Using GPAW 26.7.0 with PBEsol, we obtained the band gap and ionisation energy of 13 films with (100) faces, listed below.

<table>
<tr><th>crystal</th><th>crystal structure</th><th>film</th><th>band gap (eV)</th><th>ionisation energy (eV)</th></tr>
<tr><td>Sr2Bi(100)</td><td>I4/mmm</td><td>5.0 Å</td><td>0.173</td><td>2.389</td></tr>
<tr><td>In2PBr(100)</td><td>Pmn2_1</td><td>6.2 Å</td><td>0.310</td><td>4.680</td></tr>
<tr><td>Ge5C(100)</td><td>I-4m2</td><td>3.7 Å, H-capped</td><td>0.529</td><td>4.236</td></tr>
<tr><td>GePbSeS(100)</td><td>Pmn2_1</td><td>8.1 Å</td><td>0.840</td><td>4.654</td></tr>
<tr><td>ZnHgSe2(100)</td><td>Pna2_1</td><td>10.7 Å</td><td>0.882</td><td>5.494</td></tr>
<tr><td>Bi2Se3(100)</td><td>Pnma</td><td>5.8 Å</td><td>0.935</td><td>5.456</td></tr>
<tr><td>BaSeS3(100)</td><td>P2_1/m</td><td>10.9 Å</td><td>1.121</td><td>4.825</td></tr>
<tr><td>HfGeO4(100)</td><td>Cmmm</td><td>13.1 Å</td><td>1.207</td><td>7.902</td></tr>
<tr><td>CuAgS(100)</td><td>Cmcm</td><td>5.9 Å</td><td>1.617</td><td>5.450</td></tr>
<tr><td>SnO2(100)</td><td>rutile</td><td>7.2 Å</td><td>1.681</td><td>8.001</td></tr>
<tr><td>SiGe(100)</td><td>Imm2</td><td>3.9 Å, H-capped</td><td>2.021</td><td>4.975</td></tr>
<tr><td>MgGeO3(100)</td><td>–</td><td>11 Å, O at the surface</td><td>2.042</td><td>6.625</td></tr>
<tr><td>Na2MgCl4(100)</td><td>Pbam</td><td>17.2 Å</td><td>3.984</td><td>6.738</td></tr>
</table>

Crystals with a larger band gap tend to have a higher ionisation energy as well. Compare SiGe(100) and ZnHgSe2(100): the band gap is larger for SiGe(100) (2.021 eV against 0.882 eV), while the ionisation energy of SiGe(100) is lower (4.975 eV against 5.494 eV).